Crystals that contain arsenic and their formation energy, elastic constant C44, volume per atom and transverse speed of sound

This table covers formation energy, elastic constant C44, volume per atom and transverse speed of sound for 10 crystals that contain arsenic. The numbers come from calculations. They were run in VASP with HSE06.

```
crystal         structure  formation energy (eV/atom)  C44 (GPa)  volume per atom (Å³)  transverse speed of sound (km/s)
Al4GaAs3N2          I-4m2                      −0.518       67.3                  17.1                             3.743
In2CdSiAs4          I-42m                      −0.287       44.0                  26.1                             2.484
Ga2CdSiAs4          I-42m                      −0.330       54.2                  23.4                             2.853
NbRuAs       half-Heusler                      −0.743       93.6                  17.1                             3.066
Al4GaSb2As3         I-4m2                      −0.459       49.7                  25.2                             3.055
MgSnAs2             I-42d                      −0.407       35.6                  27.6                             2.412
SrMg2AsP             P3m1                      −1.091       45.1                  24.0                             3.515
B2AsP               P-4m2                      −0.293      178.1                  12.5                             6.078
CsZnAs              P-6m2                      −0.516       13.1                  31.0                             2.108
CdSiAs2             I-42d                      −0.211       48.5                  23.9                             2.671
```

The top value of the elastic constant C44 belongs to B2AsP: 178.1 GPa. The bottom value belongs to CsZnAs: 13.1 GPa. The volume per atom tends to go against the elastic constant C44. Crystals whose elastic constant C44 is higher mostly have a volume per atom that is smaller. An exception is Al4GaSb2As3 compared with SrMg2AsP. Its elastic constant C44 is higher: 49.7 GPa versus 45.1 GPa. Its volume per atom is larger: 25.2 Å³ versus 24.0 Å³.